**Calculated density and elastic constant C11 of crystals of space group I-42d**

For a first look at crystals of space group I-42d, the table shows the density and elastic constant C11 of 10 of them, as calculated with PBE in VASP.

```
crystal	density (g/cm³)	C11 (GPa)
HfSe2	5.2	13.5
GeSe2	4.3	28.3
LiInTe2	4.6	31.5
SiSe2	3.8	39.0
LiInSe2	4.3	40.0
ZnBeS2	3.4	124.9
LiBS2	2.3	132.2
SiPbC2	7.7	244.8
Si2PbN4	6.3	279.2
GeSiC2	4.6	346.3
```

The highest density belongs to SiPbC2 (7.7 g/cm³), and the lowest to LiBS2 (2.3 g/cm³). Knowing the elastic constant C11 of a crystal here does not tell you much about its density. The crystals that contain silicon, 4 in all, have a mean density of 5.6 g/cm³, while the other crystals have a mean of 4.0 g/cm³.